## Band gap, mean nearest-neighbour distance and density of crystals of space group P-43m that contain arsenic

Below are 10 crystals of space group P-43m that contain arsenic. For each, the table gives band gap, mean nearest-neighbour distance and density as calculated with WC in SIESTA.

| crystal | band gap (eV) | mean nearest-neighbour distance (Å) | density (g/cm³) |
|---|---|---|---|
| Mg3As2P4 | 0.00 | 2.5279 | 2.8 |
| Mg3SbAsP4 | 0.00 | 2.5685 | 3.0 |
| Al4As3P | 1.28 | 2.4276 | 3.3 |
| GaAl3As4 | 1.08 | 2.4732 | 4.0 |
| Al3InAs4 | 1.31 | 2.4998 | 4.2 |
| Si3As4 | 0.40 | 2.4211 | 4.2 |
| Ga4As3P | 0.63 | 2.4241 | 4.9 |
| GaIn3As4 | 0.00 | 2.5560 | 5.4 |
| In4SbAs3 | 0.00 | 2.6870 | 5.5 |
| In4Sb3As | 0.00 | 2.7469 | 5.6 |

The largest mean nearest-neighbour distance is that of In4Sb3As, at 2.7469 Å. The smallest mean nearest-neighbour distance is that of Si3As4, at 2.4211 Å. The mean nearest-neighbour distance mostly runs against the band gap. A larger band gap tends to mean a smaller mean nearest-neighbour distance. An example that breaks the trend is Al3InAs4, whose band gap of 1.31 eV is larger than the 0.40 eV of Si3As4, but whose mean nearest-neighbour distance of 2.4998 Å is larger than the 2.4211 Å of Si3As4.